Energy above the bulk and minimum direct gap in a set of sheets that contain sulfur

Listed here are 10 sheets that contain sulfur together with their energy above the bulk and minimum direct gap. The values come from rev-vdW-DF2 calculations run in Quantum ESPRESSO.

```
crystal	form	energy above the bulk (J/m²)	minimum direct gap (eV)
GeSn2Se3S3	2 layers	0.30	0.428
WS3	single layer	0.30	1.081
Bi2Sb2Te5S	2 layers	0.34	0.490
WS2	2 layers	0.38	1.845
Pt3Se4S2	2 layers	0.38	0.585
WMoSe2S2	single layer	0.38	1.631
PdS2	4 layers	0.44	0.904
Sn2SeS	3 layers	0.48	0.984
Pb3SO6	single layer	0.64	2.865
SnSO4	2 layers	0.77	3.869
```

Crystals with a higher energy above the bulk tend to have a larger minimum direct gap as well. One exception is Pt3Se4S2. Its energy above the bulk of 0.38 J/m² is higher than the 0.30 J/m² of WS3, but its minimum direct gap, 0.585 eV, is smaller than that of WS3, 1.081 eV.